## Calculated substitution energy, change in volume per atom and distance to the site's neighbours of point defects in crystals that contain molybdenum

The substitution energy, change in volume per atom and distance to the site's neighbours below were calculated for 8 point defects in crystals that contain molybdenum with rev-vdW-DF2, using VASP.

| crystal | crystal structure | defect | substitution energy (eV) | change in volume (%) | mean distance to neighbours (Å) |
|---|---|---|---|---|---|
| TaMoTe2Se2 | P-6m2 | Cl-doped, cell of 24 atoms | -0.765 | -2.571 | 2.476 |
| WMoTeSe3 | P3m1 | P-doped, cell of 24 atoms | 0.139 | -1.799 | 2.426 |
| WMoTe2Se2 | P3m1 | Ta-doped, +2.25% biaxial strain in the (0001) plane, cell of 24 atoms | -0.822 | -0.855 | 2.676 |
| Mo2Te3Se | P-6m2 | Cl-doped, cell of 36 atoms | 0.542 | -0.376 | 2.559 |
| NbMoTe4 | P-6m2 | V-doped, cell of 24 atoms | -0.030 | -0.317 | 2.701 |
| MoO3 | P2_1/m | W-doped, cell of 32 atoms | -0.498 | -0.105 | 1.853 |
| MoTe2 | P6_3/mmc | Ge-doped, cell of 24 atoms | 3.064 | 2.079 | 2.844 |
| WMo3S8 | Imm2 | Bi-doped, cell of 24 atoms | 6.437 | 5.320 | 2.633 |

As substitution energy rises, change in volume per atom mostly rises too. Compare P-doped WMoTeSe3 with W-doped MoO3. With 0.139 eV, P-doped WMoTeSe3 has the higher substitution energy (against -0.498 eV), yet its change in volume per atom of -1.799 % is smaller than the -0.105 % of W-doped MoO3. The largest change in volume per atom belongs to Bi-doped WMo3S8 (5.320 %), the smallest to Cl-doped TaMoTe2Se2 (-2.571 %).